## Minimum direct gaps of crystals of two elements

We calculate the minimum direct gaps of 13 crystals of two elements with LDA, running Quantum ESPRESSO 7.5, and collect the results in this table. All structures use geometries that rev-vdW-DF2 relaxed beforehand. Unlike the other columns, the mean atomic mass follows from the formula rather than from the calculations.

```
crystal	structure	minimum direct gap (eV)	mean atomic mass (u)
SnSe	Cmcm	0.2	98.8
GeSe	Pnma	0.8	75.8
GeS	Pnma	1.1	52.3
InBr	Cmcm	1.2	97.4
SnS2	P6_3mc	1.2	60.9
Si3H	P-3m1	1.2	21.3
HfSe2	CdI2 type	1.3	112.1
SnO	Cmc2_1	1.6	67.4
PbO	Cmce	1.7	111.6
TlI	Cmcm	1.9	165.6
SnO	P4/nmm	2.0	67.4
PbO	wurtzite	2.0	111.6
SiC	zinc blende	4.5	20.0
```

In these data, the minimum direct gap does not follow the mean atomic mass in any clear way. The mean minimum direct gap is 0.8 eV among the 3 crystals that contain selenium and 1.8 eV among the others. The minimum direct gap ranges from 0.2 eV for SnSe to 4.5 eV for SiC.